Mean nearest-neighbour distance and work function, calculated with PBEsol in GPAW, for 9 films with (001) faces. Values are below.

\begin{tabular}{lrrrr}
\hline
crystal & crystal structure & film & mean nearest-neighbour distance (Å) & work function (eV) \\
\hline
In(001) & I4/mmm & 9.1 Å & 3.29 & 4.05 \\
Sn(001) & I4\_1/amd & 8.7 Å & 2.96 & 4.05 \\
PtSn4(001) & Ccce & 9.6 Å & 2.68 & 4.39 \\
Rh(001) & fcc & 5.7 Å & 2.63 & 5.04 \\
MgMn2AlGe2(001) & – & 12 Å, Mg at the surface & 2.55 & 3.68 \\
Ga(001) & Cmce & 9.0 Å & 2.51 & 4.18 \\
NbS2(001) & rutile & 9.9 Å & 2.36 & 4.94 \\
CoNiSiGe(001) & P2\_1/m & 11.7 Å & 2.29 & 4.55 \\
ZrHf2C3(001) & Immm & 19.6 Å & 2.27 & 3.63 \\
\hline
\end{tabular}

Largest value of mean nearest-neighbour distance is for In(001) (3.29 Å). Smallest is for ZrHf2C3(001) (2.27 Å). No clear link between mean nearest-neighbour distance and work function in this table.